Maximum gap near the Fermi level, change in volume per atom and distance to the site's neighbours of point defects in crystals that contain hafnium

The table lists the maximum gap near the Fermi level, change in volume per atom and distance to the site's neighbours of 12 point defects in crystals that contain hafnium. We calculate all values with r2SCAN in VASP 6.6.1.

\begin{tabular}{lrrrrr}
\hline
crystal & crystal structure & defect & max. gap near the Fermi level (eV) & change in volume (\%) & mean distance to neighbours (Å) \\
\hline
HfNiSn & half-Heusler & Al-doped, cell of 24 atoms & 0.511 & -0.78 & 2.5789 \\
HfSnS4 & Imma & P-doped, cell of 24 atoms & 0.725 & 1.74 & 2.6220 \\
Hf2SN2 & P-3m1 & Ti-doped, cell of 30 atoms & 1.002 & -0.96 & 1.9976 \\
HfSnO4 & Pmn2\_1 & 12.5\% N & 1.221 & 1.58 & 2.1509 \\
HfSiO4 & I4\_1/amd & Mn-doped, cell of 36 atoms & 2.236 & -1.02 & 2.1838 \\
HfO2 & P2\_1/c & 12.5\% N & 2.635 & 2.13 & 2.2530 \\
Hf2CN4 & P-3m1 & Zr-doped, cell of 28 atoms & 2.743 & 0.38 & 2.1170 \\
HfTi3O8 & P2 & Nb-doped, cell of 24 atoms & 3.137 & 1.89 & 2.0175 \\
ZrHfTi2O8 & P2 & Ta-doped, cell of 24 atoms & 3.182 & 1.61 & 1.9562 \\
Ba2ZrHfO6 & Fm-3m & Sr-doped, cell of 40 atoms & 3.930 & -0.50 & 2.9281 \\
ZrHf3O8 & P-4m2 & 8.33\% Ta & 3.934 & -0.07 & 2.0065 \\
ZrHfO4 & P-4m2 & 25\% Y & 4.677 & 2.62 & 2.2991 \\
\hline
\end{tabular}

Of all the crystals here, Sr-doped Ba2ZrHfO6 shows the largest distance to the site's neighbours, at 2.9281 Å, while Ta-doped ZrHfTi2O8 shows the smallest distance to the site's neighbours, at 1.9562 Å. Sorting the crystals by maximum gap near the Fermi level does not bring the distance to the site's neighbours into any clear order.